The density, band gap and mean nearest-neighbour distance shown here for 11 crystals of space group C2/m that contain oxygen come from PBEsol calculations run in the unnamed code.

| crystal | density (g/cm³) | band gap (eV) | mean nearest-neighbour distance (Å) |
|---|---|---|---|
| GeSnO4 | 3.5 | 2.2 | 1.788 |
| Ca3V2O8 | 3.5 | 3.4 | 1.836 |
| Ca5Zn2O7 | 4.2 | 3.0 | 2.180 |
| In2Si2O7 | 5.0 | 2.9 | 1.722 |
| Er2Si2O7 | 5.9 | 0.5 | 1.743 |
| Ag2CO3 | 6.0 | 0.3 | 1.676 |
| EuGaO3 | 6.5 | 0.0 | 1.975 |
| V3IrO8 | 6.7 | 0.0 | 1.901 |
| Zn2Cu5O7 | 7.2 | 0.0 | 2.074 |
| Cr2GaAuO4 | 7.9 | 0.0 | 1.997 |
| ZnCdHgO3 | 8.9 | 0.2 | 2.092 |

Crystals with a higher density tend to have a smaller band gap. Compare ZnCdHgO3 with EuGaO3. Although the density of ZnCdHgO3 is higher (8.9 g/cm³ against 6.5 g/cm³), its band gap is larger, at 0.2 eV against 0.0 eV.

Band gaps calculated with PBEsol are usually smaller than measured ones.